### Summary of band gap and ionisation energy in films that contain caesium

This table covers 9 films that contain caesium. Their band gap and ionisation energy were calculated in GPAW at the PBE level.

| crystal | crystal structure | film | band gap (eV) | ionisation energy (eV) |
|---|---|---|---|---|
| Cs6IClO2(11-20) | P-6m2 | 12.2 Å | 1.065 | 2.217 |
| Cs3RbK2Au6Se6(010) | – | 11 Å, K at the surface | 1.508 | 4.101 |
| CsRbAu2Se2(010) | – | 11 Å, Rb at the surface | 1.542 | 4.045 |
| CsI3(001) | Pnma | 10.5 Å | 1.921 | 6.040 |
| CsH(110) | CsCl type | 8.2 Å | 2.030 | 2.821 |
| CsGeBr2Cl(010) | Cm | 16.0 Å | 2.286 | 5.693 |
| Cs2TeC2SN2(100) | – | 8 Å, Te at the surface | 3.538 | 5.146 |
| CsRbF2(11-20) | R-3m | 8.4 Å | 4.288 | 5.200 |
| CsKY2F8(11-20) | – | 8 Å, Cs at the surface | 6.349 | 7.354 |

On the whole, entries whose band gap is larger also show a higher ionisation energy. Despite a band gap of 3.538 eV, larger than the 1.921 eV of CsI3(001), Cs2TeC2SN2(100) has an ionisation energy of 5.146 eV, which is lower than the 6.040 eV of CsI3(001). The highest ionisation energy in the table belongs to CsKY2F8(11-20) (7.354 eV), the lowest to Cs6IClO2(11-20) (2.217 eV).